### Lithium interstitials: maximum gap near the Fermi level and defect formation energy

The table below covers 9 lithium interstitials and gives the maximum gap near the Fermi level and defect formation energy of each. PBE calculations in VASP supply every value.

```
crystal     crystal structure                                                                      defect  max. gap near the Fermi level (eV)  defect formation energy (eV)
MgO                    I4/mmm  Li interstitial, −1.2% biaxial strain in the (001) plane, cell of 33 atoms                                 4.6                         5.383
GaP                      R-3m                                           Li interstitial, cell of 29 atoms                                 0.7                         0.486
B4P3N                    Pmm2                                           Li interstitial, cell of 33 atoms                                 0.7                         2.244
Al2AsP                   P3m1                                           Li interstitial, cell of 37 atoms                                 1.7                         0.572
AlN                  P6_3/mmc                                           Li interstitial, cell of 33 atoms                                 3.2                         4.248
Zn3P2                P4_2/nmc                                           Li interstitial, cell of 41 atoms                                 0.3                        −0.417
SiC                     I-4m2    Li interstitial, +1% biaxial strain in the (001) plane, cell of 33 atoms                                 1.1                         1.746
Mg2ZnCdTe4               P3m1                                           Li interstitial, cell of 33 atoms                                 1.0                         0.172
Si4Ge                     R3m                                           Li interstitial, cell of 31 atoms                                 0.5                         0.410
```

The maximum gap near the Fermi level ranges from 0.3 eV for the Li interstitial in Zn3P2 to 4.6 eV for the Li interstitial in MgO. The data show a tendency for the maximum gap near the Fermi level to follow the defect formation energy, so crystals with a higher defect formation energy mostly show a larger maximum gap near the Fermi level. The Li interstitial in B4P3N breaks the pattern relative to the Li interstitial in Al2AsP. Its defect formation energy is higher (2.244 eV against 0.572 eV), while its maximum gap near the Fermi level is smaller (0.7 eV against 1.7 eV).